**Calculated net spin moment per atom, formation energy and volume per atom of crystals that contain carbon**

So far, 11 crystals that contain carbon have been calculated with PBE in VASP 6.6.1, and their net spin moment per atom, formation energy and volume per atom are listed in the table. The column of mean atomic masses follows from each formula and needs no calculation.

| crystal | net moment per atom (μB) | formation energy (eV/atom) | mean atomic mass (u) | volume per atom (Å³) |
|---|---|---|---|---|
| YTiFe11C (Imm2) | 1.5 | -0.096 | 55 | 12.5 |
| SrCo4C (Pnma) | 0.6 | 0.143 | 56 | 13.1 |
| Mn20W3C6 (Fm-3m) | 0.5 | -0.056 | 59 | 10.0 |
| Cr3Mo2Ge3C (P6_3/mcm) | 0.4 | 0.036 | 64 | 13.4 |
| Sr5Cr2C6 (R-3m) | 0.4 | 0.568 | 47 | 20.3 |
| CdCoC2O6 (R-3) | 0.3 | -1.249 | 29 | 10.7 |
| CrCo3C3 (P6_3/mmc) | 0.2 | 0.241 | 38 | 9.0 |
| Nb5FeRh10C4 (P4/m) | 0.2 | 0.063 | 80 | 13.4 |
| Ta2CoC2 (P4/mnc) | 0.0 | 0.019 | 89 | 10.6 |
| Ca2Cr2Rh3C4 (Fmmm) | 0.0 | -0.081 | 49 | 12.6 |
| Mn5In2C3 (R-3m) | 0.0 | 0.044 | 54 | 11.9 |

For YTiFe11C and Ca2Cr2Rh3C4, the volume per atom is about the same (12.5 Å³, 12.6 Å³), while the net spin moment per atom differs clearly (1.5 μB, 0.0 μB). Across these crystals, net spin moment per atom does not follow volume per atom in any obvious way. Calculations with PBE tend to give slightly larger volumes than measured, and hence slightly lower densities.